**Work function, mean nearest-neighbour distance and surface energy of films with (11-20) faces**

The table below contains 10 films with (11-20) faces. For each of them it gives the work function, mean nearest-neighbour distance and surface energy, which were calculated with PBE using GPAW.

| crystal | crystal structure | film | work function (eV) | mean nearest-neighbour distance (Å) | surface energy (J/m²) |
|---|---|---|---|---|---|
| GaSe(11-20) | NiAs type | 5.8 Å | 5.0 | 2.711 | 0.4 |
| SnGeSiC(11-20) | P3m1 | 5.6 Å | 4.9 | 2.063 | 0.9 |
| Al2CS(11-20) | R-3m | 8.0 Å | 4.8 | 2.113 | 1.5 |
| AuGe2SbTe5(11-20) | P3m1 | 8.5 Å | 4.6 | 2.757 | 0.2 |
| MoSiC2(11-20) | R3m | 9.3 Å | 4.6 | 1.906 | 1.8 |
| MoP(11-20) | WC type | 14.6 Å | 4.6 | 2.437 | 2.4 |
| Al(11-20) | hcp | 5.7 Å | 4.1 | 2.723 | 0.9 |
| Bi(11-20) | R-3m | 4.6 Å | 4.0 | 3.071 | 0.2 |
| Mo2C(11-20) | P-3m1 | 7.7 Å | 4.0 | 2.069 | 3.0 |
| NbSiC2(11-20) | R3m | 8.0 Å | 4.0 | 1.913 | 1.7 |

Averaged over the 3 crystals that contain molybdenum, the surface energy is 2.4 J/m². For the remaining crystals the mean is 0.8 J/m². Looking at the surface energy and the mean nearest-neighbour distance side by side, one tends to fall as the other rises. Compare MoP(11-20) with SnGeSiC(11-20). Although MoP(11-20) has the higher surface energy (2.4 J/m², against 0.9 J/m² for SnGeSiC(11-20)), its mean nearest-neighbour distance of 2.437 Å is larger than the 2.063 Å of SnGeSiC(11-20).